## Table: defect formation energy and maximum gap near the Fermi level, point defects in crystals that contain selenium

For each of 13 point defects in crystals that contain selenium, the defect formation energy and maximum gap near the Fermi level were calculated with rev-vdW-DF2, using VASP, and are entered in the table.

| crystal | crystal structure | defect | defect formation energy (eV) | max. gap near the Fermi level (eV) |
|---|---|---|---|---|
| W3MoSe4S4 | Pmm2 | W-on-S antisite (next to 1 Mo and 2 W), cell of 24 atoms | 6.335 | 0.282 |
| Ga8Te2Se3S3 | P1 | Ga vacancy (site 5 of 8), cell of 31 atoms | 2.136 | 0.540 |
| AlSe | C2/m | Al vacancy, cell of 35 atoms | 1.360 | 0.998 |
| WSeS | P3m1 | S interstitial, cell of 37 atoms | 1.242 | 0.546 |
| CdPbSeS | R3m | S interstitial, cell of 29 atoms | 0.968 | 0.718 |
| ZrHf3Se5S3 | Cm | Se-on-S antisite (site 2 of 3), cell of 24 atoms | 0.579 | 0.372 |
| GeBi2Te2Se2 | R3m | Te-on-Se antisite (6-fold site), cell of 28 atoms | 0.506 | 0.385 |
| Ga7InTe3Se5 | P3m1 | Te vacancy (site 3 of 3), cell of 47 atoms | 0.497 | 0.324 |
| PdPtSe2S2 | P-1 | Pd-on-Pt antisite (site 2 of 2), cell of 24 atoms | -0.041 | 0.214 |
| W2SeS3 | P3m1 | S-on-Se antisite, cell of 24 atoms | -0.698 | 0.933 |
| W2TeSe3 | P3m1 | Se-on-Te antisite, cell of 24 atoms | -0.907 | 0.854 |
| ZrSeS | C2/m | Zr interstitial, cell of 37 atoms | -1.864 | 0.219 |
| Hf2Sn2Se5S3 | P3m1 | Hf interstitial, cell of 37 atoms | -2.398 | 0.383 |

Range of maximum gap near the Fermi level: from 0.214 eV for the Pd-on-Pt antisite in PdPtSe2S2 up to 0.998 eV for the Al vacancy in AlSe. Between the maximum gap near the Fermi level and the defect formation energy there is no clear connection in this set.

The defect energies are for neutral defects, with atoms exchanged with the pure elements.